Calculated formation energy, minimum direct gap, volume per atom and density of crystals that contain cadmium

The table lists the formation energy, minimum direct gap, volume per atom and density of 8 crystals that contain cadmium. All values were calculated with revPBE in SIESTA 5.4.2.

```
crystal     structure  formation energy (eV/atom)  minimum direct gap (eV)  volume per atom (Å³)  density (g/cm³)
HfCdSi2O7          C2                       -2.51                     3.70                12.744              5.4
TiCdSi2O7          C2                       -2.36                     2.89                11.925              4.2
CdSi2SnO7          C2                       -1.91                     2.43                12.648              4.8
CdSi2GeO7          C2                       -1.86                     2.62                11.513              4.6
Zn2Cd4TeS5       P3m1                       -0.67                     0.44                26.013              4.6
CdBiS2Br         C2/m                       -0.60                     1.73                27.341              5.7
Cd2TeSe          P3m1                       -0.54                     0.26                34.589              5.2
CsCd4As3       P4/mmm                       -0.29                     0.31                29.122              5.8
```

The largest minimum direct gap here is 3.70 eV, for HfCdSi2O7. The smallest is 0.26 eV, for Cd2TeSe. In this table, the minimum direct gap tends to be smaller where the formation energy is higher. Compare CdSi2GeO7 with CdSi2SnO7. The formation energy of CdSi2GeO7 is higher, at -1.86 eV/atom versus -1.91 eV/atom. Its minimum direct gap, at 2.62 eV versus 2.43 eV, is larger all the same.

These results do not settle whether each crystal can be made. Some are purely theoretical.